Below are 16 point defects in crystals that contain palladium, each with its density of states near the Fermi level and change in volume per atom as calculated with r2SCAN in the unnamed plane-wave code.

```
crystal     crystal structure                                           defect  DOS within 0.4 eV of the Fermi level (states/eV per atom)  change in volume (%)
La3Pd3As4               I-43d                                         16.7% Zn                                                       0.63                 0.129
Pd4SiGe3               P2_1/m                                         6.25% Au                                                       0.28                 0.991
Pd4S                  P-42_1c                       Se-doped, cell of 40 atoms                                                       0.55                 0.796
InAuPd2Sn                P3m1                       Cd-doped, cell of 30 atoms                                                       0.35                 1.744
Ti2Pd                  I4/mmm                       Zr-doped, cell of 27 atoms                                                       0.70                 1.489
LaPd2Sb2               P4/nmm                                           25% Ge                                                       0.44                −3.744
Y3Pd4                     R-3                       Ni-doped, cell of 28 atoms                                                       0.49                −0.562
Co2NiPdGe4                 Pm                                         12.5% Cu                                                       0.33                 0.429
AlPd                    P2_13                       Au-doped, cell of 32 atoms                                                       0.21                 0.617
Co2PdPtSi4                 Pm                       Zn-doped, cell of 32 atoms                                                       0.26                 1.390
InPd3                  I4/mmm                       Cd-doped, cell of 32 atoms                                                       0.52                −0.076
V3Pd                    Pm-3n                                         8.33% Mo                                                       1.24                 1.173
Ti3Pd5                 P4/mmm                       Hf-doped, cell of 32 atoms                                                       0.67                 1.024
PdBi2                    C2/m                                         6.25% Sn                                                       0.41                −0.887
Pd5SnP                 P4/mmm                       Sb-doped, cell of 28 atoms                                                       0.42                 0.286
PdPtSi2                P2_1/m  6.25% Ge, −3% biaxial strain in the (010) plane                                                       0.21                 0.480
```

The change in volume per atom ranges from −3.744 % for LaPd2Sb2 with 25% Ge up to 1.744 % for Cd-doped InAuPd2Sn. In this table the density of states near the Fermi level and the change in volume per atom show no clear relation.